# Volume per atom, density, formation energy and band gap for a set of crystals that contain caesium: calculated values

This section reports calculated volume per atom, density, formation energy and band gap for 14 crystals that contain caesium. All values were obtained with r2SCAN as implemented in GPAW.

<table>
<tr><th>crystal</th><th>structure</th><th>volume per atom (Å³)</th><th>density (g/cm³)</th><th>formation energy (eV/atom)</th><th>band gap (eV)</th></tr>
<tr><td>CsHg4As3</td><td>P4/mmm</td><td>28.6</td><td>8.408</td><td>−0.056</td><td>0.00</td></tr>
<tr><td>CsAu3S2</td><td>P-3m1</td><td>30.1</td><td>7.238</td><td>−0.567</td><td>2.38</td></tr>
<tr><td>Cs2AgBiBr6</td><td>Fm-3m</td><td>36.6</td><td>4.823</td><td>−1.426</td><td>1.64</td></tr>
<tr><td>CsTaS3</td><td>P6_3mc</td><td>28.7</td><td>4.745</td><td>−1.388</td><td>0.68</td></tr>
<tr><td>Cs2Te3</td><td>Cmc2_1</td><td>46.7</td><td>4.610</td><td>−0.920</td><td>0.77</td></tr>
<tr><td>Cs2SnBr5Cl</td><td>I4mm</td><td>36.0</td><td>4.199</td><td>−1.618</td><td>1.91</td></tr>
<tr><td>CsKSn2P2</td><td>P3m1</td><td>31.6</td><td>4.129</td><td>−0.438</td><td>0.99</td></tr>
<tr><td>Cs2SnBr4Cl2</td><td>I4/mmm</td><td>35.2</td><td>4.066</td><td>−1.653</td><td>2.00</td></tr>
<tr><td>Cs3ZnBr5</td><td>I4/mcm</td><td>39.7</td><td>4.018</td><td>−1.882</td><td>4.38</td></tr>
<tr><td>Cs4TiSe4</td><td>P-43m</td><td>41.3</td><td>4.005</td><td>−1.441</td><td>2.48</td></tr>
<tr><td>CsH</td><td>CsCl type</td><td>27.8</td><td>3.996</td><td>−0.250</td><td>3.16</td></tr>
<tr><td>CsKSiF6</td><td>F-43m</td><td>17.7</td><td>3.282</td><td>−3.359</td><td>8.05</td></tr>
<tr><td>CsK2P</td><td>Heusler</td><td>33.4</td><td>3.005</td><td>−0.324</td><td>1.79</td></tr>
<tr><td>CsLi3S2</td><td>P-3m1</td><td>32.7</td><td>1.842</td><td>−1.169</td><td>3.08</td></tr>
</table>

Across the table, the density tends to decrease as the band gap increases, though not in every case. One departure from the trend concerns CsAu3S2 and CsKSn2P2. With a band gap of 2.38 eV, CsAu3S2 lies above CsKSn2P2 at 0.99 eV, but its density, 7.238 g/cm³, is higher than that of CsKSn2P2, 4.129 g/cm³. The band gap ranges from 0.00 eV for CsHg4As3 to 8.05 eV for CsKSiF6.